## Table of lattice parameter a and formation energy for crystals of space group Fm-3m that contain sulfur

This table holds calculated lattice parameter a and formation energy for 8 crystals of space group Fm-3m that contain sulfur. I ran the calculations in the unnamed code at the PBE level. I cannot tell from these calculations whether every crystal listed here can be made. Some are known only on paper.

| crystal | a (Å) | formation energy (eV/atom) |
|---|---|---|
| MnNi6S8 | 9.49 | −0.29 |
| Sr2MgReS6 | 9.63 | −0.99 |
| La2TiPtS6 | 9.50 | −1.21 |
| La2TiFeS6 | 9.22 | −1.35 |
| La2TiMnS6 | 9.36 | −1.41 |
| La2TiNiS6 | 9.29 | −1.33 |
| La2TiCuS6 | 9.38 | −1.28 |
| Cs6TeSF2 | 11.65 | −1.62 |

The lattice parameter a and the formation energy do not appear to be related in any clear way here. With a lattice parameter a of 9.49 Å for MnNi6S8 and 9.50 Å for La2TiPtS6, the two are close in lattice parameter a. Their formation energy, however, is −0.29 eV/atom and −1.21 eV/atom.